We calculated the change in volume per atom, distance to the site's neighbours, density of states near the Fermi level and substitution energy of 10 antimony-doped crystals with r2SCAN, using the unnamed plane-wave code. The results are shown in the table below.

```
crystal   crystal structure                      defect  change in volume (%)  mean distance to neighbours (Å)  DOS within 0.4 eV of the Fermi level (states/eV per atom)  substitution energy (eV)
Hf5Ge3             P6_3/mcm  Sb-doped, cell of 32 atoms                  1.23                           2.9803                                                       0.48                       0.7
HfSi2                  Cmcm  Sb-doped, cell of 30 atoms                  2.10                           2.7945                                                       0.29                       1.1
Sc2BiP             P6_3/mmc  Sb-doped, cell of 32 atoms                 -0.31                           2.9527                                                       0.41                      -0.6
Cu2PS4                I-42m  Sb-doped, cell of 56 atoms                  0.62                           2.3656                                                       0.69                       1.0
TiSi                   Pnma  Sb-doped, cell of 32 atoms                  2.81                           2.7784                                                       0.45                       5.3
Si2GeSn               P-6m2  Sb-doped, cell of 32 atoms                  0.08                           2.6211                                                       0.14                       0.4
In8As5N3              I-4m2  Sb-doped, cell of 32 atoms                  1.61                           2.7066                                                       0.20                       1.0
Si4GeC3                Amm2  Sb-doped, cell of 32 atoms                  1.18                           2.4152                                                       0.09                       2.0
Zr5Ge3             P6_3/mcm  Sb-doped, cell of 32 atoms                  1.18                           3.0224                                                       0.52                       0.4
CoSn2                I4/mcm  Sb-doped, cell of 24 atoms                  0.14                           3.1402                                                       0.49                       0.2
```

The substitution energy and the change in volume per atom tend to go together here. In most cases, a crystal whose substitution energy is higher also has a change in volume per atom that is larger, although there can be exceptions. Sb-doped Si4GeC3 does not follow this pattern. Its substitution energy of 2.0 eV is higher than the 1.0 eV of Sb-doped In8As5N3, yet its change in volume per atom, 1.18 %, is smaller than that of Sb-doped In8As5N3 (1.61 %). Among these crystals, the change in volume per atom is largest for Sb-doped TiSi, where it reaches 2.81 %. It is smallest for Sb-doped Sc2BiP, at -0.31 %.

We treat the defects as neutral, and we give their energies for an exchange of atoms with the pure elements.